### Crystals that contain iron compared by maximum zone-centre phonon frequency without LO shift and density

Below you will find 6 crystals that contain iron, each with its maximum zone-centre phonon frequency without LO shift and density. These numbers were calculated, not measured: the method is PET-MAD-S 1.6, and the program is UPET 0.3.1.

| crystal | structure | max. phonon at Γ, no LO shift (cm⁻¹) | density (g/cm³) |
|---|---|---|---|
| LiFeP | P4/nmm | 413 | 3.944 |
| FeSe2 | Pnnm | 299 | 7.155 |
| SrFe2As2 | I4/mmm | 319 | 6.452 |
| FeSi | P2_13 | 468 | 6.506 |
| FeN | zinc blende | 665 | 6.311 |
| HfCrFe2 | P4/mmm | 290 | 10.946 |

As a general tendency, the maximum zone-centre phonon frequency without LO shift is lower where the density is higher. FeSi and LiFeP go against this. With 6.506 g/cm³, FeSi has the higher density (for LiFeP it is 3.944 g/cm³), but the maximum zone-centre phonon frequency without LO shift of FeSi, 468 cm⁻¹, is higher than that of LiFeP, 413 cm⁻¹.